Calculated values of minimum direct gap and volume per atom for 9 crystals of space group R-3m follow. Method: PBE+D3(BJ). Program: VASP 6.6.1.

| crystal | minimum direct gap (eV) | volume per atom (Å³) |
|---|---|---|
| Bi2S3 | 0.567 | 25.5 |
| Y2Te2S | 0.752 | 28.9 |
| CdPtBr6 | 1.083 | 34.2 |
| ZrIN | 1.784 | 20.6 |
| PbI2 | 2.197 | 42.0 |
| HfIN | 2.197 | 20.2 |
| CdBr2 | 2.911 | 29.0 |
| MgI2 | 3.659 | 33.6 |
| MgF2 | 6.702 | 11.4 |

The minimum direct gap and the volume per atom show no consistent connection here. Range of the volume per atom: from 11.4 Å³ for MgF2 to 42.0 Å³ for PbI2.